The table below lists the Debye temperature and shear modulus of 6 crystals of space group I4/mmm that contain aluminium. All values were calculated with PBE in GPAW 26.7.0.

| crystal | elastic Debye temperature (K) | shear modulus (GPa) |
|---|---|---|
| TiAl2 | 412.9 | 33.84 |
| HfAl3 | 464.6 | 83.19 |
| TaAl3 | 508.6 | 103.58 |
| LiAl3 | 519.2 | 35.29 |
| VAl3 | 690.7 | 98.90 |
| Sc2AlN3 | 923.6 | 158.26 |

There is a general tendency for a higher shear modulus to go with a higher Debye temperature. Do not expect it to hold for every pair. A case that breaks the pattern is HfAl3. Its shear modulus of 83.19 GPa is higher than the 35.29 GPa of LiAl3, and yet its Debye temperature, at 464.6 K, is lower than the 519.2 K of LiAl3. The highest shear modulus in the table belongs to Sc2AlN3, at 158.26 GPa. At the other end, TiAl2 has the lowest shear modulus, at 33.84 GPa.